Basal-plane Drude plasma energy, basal-plane product of resistivity and mean free path and volume per atom of elemental crystals

Below are the basal-plane Drude plasma energy, basal-plane product of resistivity and mean free path and volume per atom of 14 elemental crystals. We calculated them with PBE, using VASP.

<table>
<tr><th>crystal</th><th>structure</th><th>basal-plane Drude plasma energy (eV)</th><th>basal-plane product of resistivity and mean free path (×10⁻¹⁶ Ω m²)</th><th>volume per atom (Å³)</th></tr>
<tr><td>Al</td><td>hcp</td><td>12.5</td><td>4.95</td><td>16.6</td></tr>
<tr><td>In</td><td>I4/mmm</td><td>10.1</td><td>7.38</td><td>27.5</td></tr>
<tr><td>In</td><td>R-3m</td><td>9.8</td><td>8.01</td><td>28.0</td></tr>
<tr><td>Sn</td><td>I4_1/amd</td><td>9.2</td><td>7.91</td><td>28.3</td></tr>
<tr><td>Au</td><td>bcc</td><td>9.0</td><td>8.41</td><td>18.0</td></tr>
<tr><td>Mo</td><td>bcc</td><td>8.6</td><td>6.00</td><td>15.8</td></tr>
<tr><td>Ru</td><td>hcp</td><td>8.3</td><td>5.21</td><td>13.8</td></tr>
<tr><td>Tc</td><td>hcp</td><td>7.5</td><td>5.66</td><td>14.4</td></tr>
<tr><td>Tl</td><td>hcp</td><td>6.6</td><td>13.62</td><td>31.5</td></tr>
<tr><td>Na</td><td>hcp</td><td>6.0</td><td>14.11</td><td>36.6</td></tr>
<tr><td>Hf</td><td>hcp</td><td>4.1</td><td>15.16</td><td>22.5</td></tr>
<tr><td>La</td><td>P6_3/mmc</td><td>3.8</td><td>11.70</td><td>37.2</td></tr>
<tr><td>Ti</td><td>hcp</td><td>3.8</td><td>12.77</td><td>17.3</td></tr>
<tr><td>Y</td><td>hcp</td><td>3.3</td><td>15.12</td><td>32.8</td></tr>
</table>

Compare the basal-plane product of resistivity and mean free path with the volume per atom. In most cases the crystal whose basal-plane product of resistivity and mean free path is larger also has the larger volume per atom. Compare Hf and La. Hf has the larger basal-plane product of resistivity and mean free path, 15.16 ×10⁻¹⁶ Ω m² against 11.70 ×10⁻¹⁶ Ω m². But its volume per atom, 22.5 Å³, is smaller than the 37.2 Å³ of La.

La has the largest volume per atom in the table, at 37.2 Å³. Ru has the smallest volume per atom, at 13.8 Å³. Compare Hf and Y. The basal-plane product of resistivity and mean free path is nearly equal, 15.16 ×10⁻¹⁶ Ω m² against 15.12 ×10⁻¹⁶ Ω m², but the volume per atom is not: 22.5 Å³ for Hf, 32.8 Å³ for Y.